# Crystals with the cubic perovskite structure that contain oxygen: formation energy, density, minimum direct gap and lattice parameter a

The table below lists the formation energy, density, minimum direct gap and lattice parameter a of 6 crystals with the cubic perovskite structure that contain oxygen, all calculated with WC in SIESTA 5.4.2.

```
crystal  formation energy (eV/atom)  density (g/cm³)  minimum direct gap (eV)  a (Å)
SrTiO3                       -3.426              5.1                    2.186  3.899
PbTiO3                       -2.490              8.3                    1.587  3.932
BaTiO3                       -3.386              6.1                    1.877  3.981
SrHfO3                       -3.547              7.6                    3.950  4.100
HfPbO3                       -2.687             10.3                    2.377  4.116
BaZrO3                       -3.536              6.2                    3.306  4.190
```

The largest lattice parameter a in the table belongs to BaZrO3 (4.190 Å). The smallest lattice parameter a belongs to SrTiO3 (3.899 Å). There is a general tendency for the minimum direct gap to be larger in crystals whose lattice parameter a is larger. Counterexample: PbTiO3, lattice parameter a 3.932 Å, minimum direct gap 1.587 eV, against SrTiO3, lattice parameter a 3.899 Å, minimum direct gap 2.186 eV. The lattice parameter a is larger for PbTiO3, the minimum direct gap smaller. On average, the lattice parameter a is 3.937 Å for the 3 crystals that contain titanium, and 4.135 Å for the others.